### Distance to the site's neighbours and change in volume per atom calculated for point defects in crystals that contain antimony

This table reports the distance to the site's neighbours and change in volume per atom of 11 point defects in crystals that contain antimony, calculated with r2SCAN+rVV10 using the unnamed code.

```
crystal,crystal structure,defect,mean distance to neighbours (Å),change in volume (%)
In6SbAs2P3,P31m,16.7% Pb,2.795,3.8
In3Sb2As,Imm2,"Te-doped, cell of 30 atoms",2.928,2.5
Ga3In3SbAs5,P3m1,"Te-doped, cell of 48 atoms",2.794,1.7
Zr3Ni3Sb4,I-43d,"Au-doped, cell of 40 atoms",2.791,1.6
GeSb2Te2Se2,R3m,"Cl-doped, cell of 28 atoms",3.066,1.2
GeSb2Te4,R3m,"Lu-doped, cell of 28 atoms",3.014,0.4
GaAlSb2,I-42d,"Sn-doped, cell of 32 atoms",2.635,0.1
Ge2Sb2Te5,P-3m1,25% Pb,3.241,-0.4
Sb2Te2Se,R-3m,12.5% Ti,2.769,-1.2
InSb,zinc blende,"Ge-doped, cell of 32 atoms",2.621,-1.4
SnSb4Se7,P-3m1,"Li-doped, cell of 48 atoms",2.818,-1.8
```

Among these crystals, In6SbAs2P3 with 16.7% Pb has the largest change in volume per atom, 3.8 %, and Li-doped SnSb4Se7 the smallest change in volume per atom, -1.8 %. For these entries, knowing the distance to the site's neighbours does not allow the change in volume per atom to be judged in any clear way. The crystals Te-doped Ga3In3SbAs5 and Li-doped SnSb4Se7 have almost the same distance to the site's neighbours, 2.794 Å and 2.818 Å, but clearly different values of change in volume per atom, 1.7 % and -1.8 %. On average, crystals that contain arsenic (3 of them) show a change in volume per atom of 2.7 %, and the others one of -0.2 %.